# Computed mean nearest-neighbour distance, effective hole mass, formation energy and minimum direct gap across a set of crystals that contain tungsten

The table below lists the mean nearest-neighbour distance, effective hole mass, formation energy and minimum direct gap of 12 crystals that contain tungsten, all calculated with rev-vdW-DF2 in VASP.

| crystal | mean nearest-neighbour distance (Å) | hole mass (mₑ) | formation energy (eV/atom) | minimum direct gap (eV) |
|---|---|---|---|---|
| WMoTeSe3 (C2/m) | 2.5734 | 1.23 | −0.493 | 1.05 |
| WTeSe (P6_3mc) | 2.6161 | 1.02 | −0.276 | 1.31 |
| CrWO6 (Amm2) | 1.7211 | 1.55 | −1.946 | 1.68 |
| WMo3Te7Se (P3m1) | 2.7032 | 1.58 | −0.247 | 0.64 |
| W4Te3Se5 (Cm) | 2.5924 | 1.10 | −0.349 | 1.02 |
| WMo3Te4S4 (Pm) | 2.5199 | 1.29 | −0.570 | 1.03 |
| W3MoSe3S5 (Pm) | 2.4447 | 0.82 | −0.835 | 1.31 |
| WMo3Se8 (P-6m2) | 2.5412 | 1.02 | −0.650 | 1.31 |
| HgWSO6 (P-42_1m) | 1.7714 | 3.17 | −1.332 | 1.80 |
| W2TeS3 (P3m1) | 2.4765 | 0.87 | −0.682 | 1.02 |
| W4TeSe4S3 (Cm) | 2.4866 | 0.93 | −0.626 | 1.19 |
| WMoTe2S2 (P3m1) | 2.5319 | 0.94 | −0.505 | 1.26 |

Crystals with a higher formation energy tend to have a larger mean nearest-neighbour distance as well. One deviation concerns WMo3Te4S4 and WMo3Se8, where the formation energy is higher for WMo3Te4S4 (−0.570 eV/atom, compared with −0.650 eV/atom for WMo3Se8) but the mean nearest-neighbour distance of WMo3Te4S4 (2.5199 Å) is smaller than that of WMo3Se8 (2.5412 Å). Among these crystals, WMo3Te7Se has the largest mean nearest-neighbour distance, 2.7032 Å, and CrWO6 the smallest mean nearest-neighbour distance, 1.7211 Å. Whether each of these crystals can actually be made is not shown by such calculations. Some are known only on paper.